**Calculated minimum optical phonon frequency, maximum zone-centre phonon frequency without LO shift and volume per atom of crystals of space group R32**

Here we compare 12 crystals of space group R32 by their minimum optical phonon frequency, maximum zone-centre phonon frequency without LO shift and volume per atom. The values are not measured but calculated, with SevenNet-0+D3(BJ) in SevenNet. Note the difference in kind: the mean atomic mass comes from the formula, not from the calculations.

<table>
<tr><th>crystal</th><th>mean atomic mass (u)</th><th>min. optical phonon at Γ (cm⁻¹)</th><th>max. phonon at Γ, no LO shift (cm⁻¹)</th><th>volume per atom (Å³)</th></tr>
<tr><td>Sc2H3Br3</td><td>41.58</td><td>86.9</td><td>1832.96</td><td>16.5</td></tr>
<tr><td>LaAl2BiO6</td><td>49.78</td><td>-95.2</td><td>737.52</td><td>10.8</td></tr>
<tr><td>NaLiBi2O6</td><td>54.39</td><td>-185.7</td><td>616.68</td><td>13.0</td></tr>
<tr><td>CaZrAl2O6</td><td>28.13</td><td>-201.0</td><td>795.01</td><td>9.9</td></tr>
<tr><td>LaScAl2O6</td><td>33.38</td><td>-202.4</td><td>771.37</td><td>10.3</td></tr>
<tr><td>BaAl2SnO6</td><td>40.60</td><td>-217.9</td><td>744.85</td><td>11.2</td></tr>
<tr><td>ZrAl2PbO6</td><td>44.84</td><td>-221.2</td><td>790.17</td><td>10.5</td></tr>
<tr><td>SrZrAl2O6</td><td>32.88</td><td>-224.0</td><td>803.86</td><td>10.3</td></tr>
<tr><td>BaZrAl2O6</td><td>37.85</td><td>-230.7</td><td>777.01</td><td>10.9</td></tr>
<tr><td>BaHfAl2O6</td><td>46.58</td><td>-239.5</td><td>784.15</td><td>10.8</td></tr>
<tr><td>BaTiAl2O6</td><td>33.52</td><td>-300.2</td><td>824.80</td><td>10.8</td></tr>
<tr><td>SrTiAl2O6</td><td>28.54</td><td>-314.2</td><td>849.17</td><td>10.2</td></tr>
</table>

There is a tendency for volume per atom and mean atomic mass to go together: a larger volume per atom generally comes with a higher mean atomic mass. Not every pair fits, however. For Sc2H3Br3 and LaAl2BiO6 the volume per atom is 16.5 Å³ and 10.8 Å³, and the mean atomic mass is 41.58 u and 49.78 u, so the larger volume per atom here goes with the lower mean atomic mass. Likewise, BaAl2SnO6 and BaHfAl2O6 do not follow the pattern. The volume per atom of BaAl2SnO6 is larger than that of BaHfAl2O6 (11.2 Å³ and 10.8 Å³ respectively), whereas its mean atomic mass is lower (40.60 u against 46.58 u). In the series CaZrAl2O6 9.9 Å³, SrZrAl2O6 10.3 Å³, BaZrAl2O6 10.9 Å³, only one element changes, moving down its group, and the volume per atom rises at each step. Compare LaScAl2O6 and ZrAl2PbO6. Their volume per atom is almost equal, at 10.3 Å³ and 10.5 Å³, whereas the mean atomic mass is 33.38 u for the one and 44.84 u for the other. In the table, a negative frequency stands for an imaginary one. An imaginary frequency shows that the structure is not stable in this form.